Change in volume per atom and distance to the site's neighbours calculated for point defects in crystals that contain aluminium

Using the unnamed code with r2SCAN, we calculated the change in volume per atom and distance to the site's neighbours of 6 point defects in crystals that contain aluminium. The table summarizes the values.

```
crystal   crystal structure                      defect  change in volume (%)  mean distance to neighbours (Å)
GaAl3N4                  Pm  Si-doped, cell of 32 atoms                  0.30                             1.78
LaAlO3                 Imma  Ge-doped, cell of 40 atoms                  0.36                             1.88
ZnAl2O4              spinel  Cu-doped, cell of 56 atoms                  0.00                             1.95
ZnAl2Se4                I-4                      25% Ge                  2.41                             2.54
AlRu              CsCl type                    12.5% Sb                  2.78                             2.63
TiNbAl6                C2/m  In-doped, cell of 24 atoms                  1.70                             2.88
```

In most cases, a larger change in volume per atom goes together with a larger distance to the site's neighbours. Compare Si-doped GaAl3N4 and Cu-doped ZnAl2O4: the change in volume per atom is larger for Si-doped GaAl3N4 (0.30 % as opposed to 0.00 %), yet the distance to the site's neighbours of Si-doped GaAl3N4 is smaller, at 1.78 Å against 1.95 Å. At the upper end of the distance to the site's neighbours values is In-doped TiNbAl6, with 2.88 Å. At the lower end is Si-doped GaAl3N4, with 1.78 Å.